The table lists Fermi velocity and density of states near the Fermi level for 11 crystals of two elements, calculated with TPSS in VASP 6.6.1. The crystal structures were relaxed beforehand with PBE. The mean atomic mass column follows directly from each formula and was not calculated.

| crystal | structure | mean Fermi velocity (×10⁵ m/s) | DOS within 0.2 eV of the Fermi level (states/eV per atom) | mean atomic mass (u) |
|---|---|---|---|---|
| CrN | WC type | 3.3 | 0.725 | 33 |
| Fe2Ni | P-3m1 | 2.9 | 1.128 | 57 |
| FeNi | P4/mmm | 4.8 | 0.611 | 57 |
| HfV3 | P4/mmm | 2.9 | 1.545 | 83 |
| NiSb | NiAs type | 6.4 | 0.547 | 90 |
| WN | wurtzite | 3.5 | 0.711 | 99 |
| Zr3Hf | Pmmm | 3.7 | 1.508 | 113 |
| HfNb3 | P4/mmm | 4.2 | 1.487 | 114 |
| NbW | Cmmm | 7.1 | 0.668 | 138 |
| WMo | Cmmm | 7.7 | 0.534 | 140 |
| PbBi | WC type | 11.0 | 0.581 | 208 |

The mean Fermi velocity is 3.6 ×10⁵ m/s for the 3 crystals that contain hafnium and 5.8 ×10⁵ m/s for the remainder. The density of states near the Fermi level and the Fermi velocity largely run against each other: a higher density of states near the Fermi level usually comes with a lower Fermi velocity. One exception is Zr3Hf compared with CrN: its density of states near the Fermi level is higher (1.508 states/eV per atom against 0.725 states/eV per atom), but its Fermi velocity is higher (3.7 ×10⁵ m/s against 3.3 ×10⁵ m/s).